## Calculated densities of states near the Fermi level of crystals of space group Cm that contain nitrogen

Below are 7 crystals of space group Cm that contain nitrogen. Their densities of states near the Fermi level were calculated using PBEsol as implemented in FLEUR. Before the calculations, the structures were relaxed using r2SCAN. The mean atomic mass is not a calculated result but follows from the formula.

```
crystal    mean atomic mass (u)  DOS within 0.2 eV of the Fermi level (states/eV per atom)
Hf2Ti2CN3                    63                                                      0.357
TaNb2N3                      68                                                      0.086
HfTiCN                       63                                                      0.315
ZrHfCN                       74                                                      0.242
Ta5NbN3                     116                                                      0.363
ZrNb2MoN4                    54                                                      0.306
Zr2VWN4                      59                                                      0.414
```

- Zr2VWN4 has the highest density of states near the Fermi level in the table (0.414 states/eV per atom), and TaNb2N3 the lowest density of states near the Fermi level (0.086 states/eV per atom).
- In this table there is no clear relation between density of states near the Fermi level and mean atomic mass.
- Hf2Ti2CN3 and Ta5NbN3 are close in density of states near the Fermi level, 0.357 states/eV per atom against 0.363 states/eV per atom, but not in mean atomic mass, 63 u against 116 u.